## Calculated minimum direct gap, surface energy and mean nearest-neighbour distance of films with (111) faces

The table below lists the calculated minimum direct gap, surface energy and mean nearest-neighbour distance of 9 films with (111) faces, obtained with PBE in GPAW 26.7.0.

| crystal | crystal structure | film | minimum direct gap (eV) | surface energy (J/m²) | mean nearest-neighbour distance (Å) |
|---|---|---|---|---|---|
| SrF2(111) | fluorite | 13.5 Å | 6.403 | 0.34 | 2.52 |
| BaCl2(111) | fluorite | 4.3 Å | 5.118 | 0.18 | 3.22 |
| PbF2(111) | fluorite | 3.5 Å | 4.272 | 0.29 | 2.58 |
| CdF2(111) | fluorite | 19.0 Å | 3.265 | 0.31 | 2.37 |
| Rb2TeCl6(111) | Fm-3m | 6.1 Å | 2.982 | 0.05 | 2.76 |
| K2Te(111) | antifluorite | 4.8 Å | 2.090 | 0.14 | 3.54 |
| Rb2Se(111) | antifluorite | 13.8 Å | 1.852 | 0.14 | 3.51 |
| Rb2SnBr6(111) | Fm-3m | 19.1 Å | 1.451 | 0.05 | 2.90 |
| Cu2O(111) | Pn-3m | 12.5 Å | 0.435 | 0.75 | 1.87 |

The mean nearest-neighbour distance spans from 1.87 Å for Cu2O(111) up to 3.54 Å for K2Te(111). Looking down the table, the crystals with a higher surface energy mostly show a smaller mean nearest-neighbour distance. BaCl2(111) does not fit this tendency: its surface energy is higher than that of Rb2TeCl6(111) (0.18 J/m² against 0.05 J/m²), yet its mean nearest-neighbour distance is larger (3.22 Å against 2.76 Å). K2Te(111) and Rb2SnBr6(111) also go against the tendency. With 0.14 J/m², K2Te(111) has the higher surface energy of the two (Rb2SnBr6(111): 0.05 J/m²), but its mean nearest-neighbour distance of 3.54 Å is larger than the 2.90 Å found for Rb2SnBr6(111).